Here you will find 9 crystals that contain silver with their maximum zone-centre phonon frequency without LO shift, minimum optical phonon frequency and Young's modulus, each value calculated using MACE-MPA-0 as implemented in MACE.

```json
[
  {"crystal": "Ag3Au3Sn2", "structure": "Amm2", "max. phonon at Γ, no LO shift (cm⁻¹)": 125.0, "min. optical phonon at Γ (cm⁻¹)": 31.4, "Young's modulus (GPa)": 35},
  {"crystal": "CoCu2Ag", "structure": "Pmmm", "max. phonon at Γ, no LO shift (cm⁻¹)": 216.2, "min. optical phonon at Γ (cm⁻¹)": 104.9, "Young's modulus (GPa)": 87},
  {"crystal": "AgAu3Pd4", "structure": "C2/m", "max. phonon at Γ, no LO shift (cm⁻¹)": 172.9, "min. optical phonon at Γ (cm⁻¹)": 57.7, "Young's modulus (GPa)": 115},
  {"crystal": "CoAgSn2", "structure": "Pmn2_1", "max. phonon at Γ, no LO shift (cm⁻¹)": 209.9, "min. optical phonon at Γ (cm⁻¹)": 44.1, "Young's modulus (GPa)": 52},
  {"crystal": "LiAgCO3", "structure": "Pm", "max. phonon at Γ, no LO shift (cm⁻¹)": 1493.2, "min. optical phonon at Γ (cm⁻¹)": 25.2, "Young's modulus (GPa)": 28},
  {"crystal": "CoCuAg", "structure": "P2_1/m", "max. phonon at Γ, no LO shift (cm⁻¹)": 231.4, "min. optical phonon at Γ (cm⁻¹)": 70.0, "Young's modulus (GPa)": 118},
  {"crystal": "Ga2AgAuO4", "structure": "P-6m2", "max. phonon at Γ, no LO shift (cm⁻¹)": 604.0, "min. optical phonon at Γ (cm⁻¹)": 50.2, "Young's modulus (GPa)": 138},
  {"crystal": "Ag3Pd3Sn2", "structure": "Pmm2", "max. phonon at Γ, no LO shift (cm⁻¹)": 157.3, "min. optical phonon at Γ (cm⁻¹)": 49.0, "Young's modulus (GPa)": 67},
  {"crystal": "Ni3Ag", "structure": "Cmmm", "max. phonon at Γ, no LO shift (cm⁻¹)": 266.0, "min. optical phonon at Γ (cm⁻¹)": 64.8, "Young's modulus (GPa)": 177}
]
```

Of all entries, Ni3Ag has the highest Young's modulus (177 GPa) and LiAgCO3 has the lowest Young's modulus (28 GPa). Crystals with a higher minimum optical phonon frequency tend to have a higher Young's modulus as well, though the trend has exceptions. Compare CoCu2Ag with Ga2AgAuO4. The minimum optical phonon frequency is 104.9 cm⁻¹ for CoCu2Ag and 50.2 cm⁻¹ for Ga2AgAuO4, so CoCu2Ag has the higher minimum optical phonon frequency. Even so, its Young's modulus is lower: 87 GPa against 138 GPa. A mean Young's modulus of 51 GPa is found for the 3 crystals that contain tin, against 110 GPa for the remaining ones.